Table of formation energy, lattice parameter c and mean nearest-neighbour distance for crystals of space group R-3c that contain oxygen

Unnamed-code calculations with HSE06 supplied the formation energy, lattice parameter c and mean nearest-neighbour distance of the 10 crystals of space group R-3c that contain oxygen tabulated below.

```json
[
  {"crystal": "Gd2O3", "formation energy (eV/atom)": -3.5016, "c (Å)": 15.29, "mean nearest-neighbour distance (Å)": 2.28},
  {"crystal": "Y2O3", "formation energy (eV/atom)": -3.6887, "c (Å)": 15.08, "mean nearest-neighbour distance (Å)": 2.23},
  {"crystal": "In2O3", "formation energy (eV/atom)": -1.6061, "c (Å)": 14.57, "mean nearest-neighbour distance (Å)": 2.12},
  {"crystal": "Ga2O3", "formation energy (eV/atom)": -1.9294, "c (Å)": 13.44, "mean nearest-neighbour distance (Å)": 1.92},
  {"crystal": "LaGaO3", "formation energy (eV/atom)": -2.7970, "c (Å)": 13.32, "mean nearest-neighbour distance (Å)": 2.06},
  {"crystal": "TeO3", "formation energy (eV/atom)": -0.7782, "c (Å)": 13.01, "mean nearest-neighbour distance (Å)": 1.90},
  {"crystal": "YGaO3", "formation energy (eV/atom)": -2.7849, "c (Å)": 12.90, "mean nearest-neighbour distance (Å)": 2.01},
  {"crystal": "ScGaO3", "formation energy (eV/atom)": -2.6648, "c (Å)": 12.87, "mean nearest-neighbour distance (Å)": 1.97},
  {"crystal": "LuGaO3", "formation energy (eV/atom)": -2.7164, "c (Å)": 12.83, "mean nearest-neighbour distance (Å)": 2.00},
  {"crystal": "SeO3", "formation energy (eV/atom)": -0.0519, "c (Å)": 12.11, "mean nearest-neighbour distance (Å)": 1.79}
]
```

Between Y2O3, at -3.6887 eV/atom, and SeO3, at -0.0519 eV/atom, lie all other formation energies of the table. In most cases, a crystal whose mean nearest-neighbour distance is larger has a lower formation energy. Against the trend, In2O3 combines a larger mean nearest-neighbour distance than LuGaO3 (2.12 Å versus 2.00 Å) with a higher formation energy (-1.6061 eV/atom versus -2.7164 eV/atom). Down one group of the periodic table, with only one element changed, the formation energy falls at each step: ScGaO3 -2.6648 eV/atom, YGaO3 -2.7849 eV/atom, LaGaO3 -2.7970 eV/atom.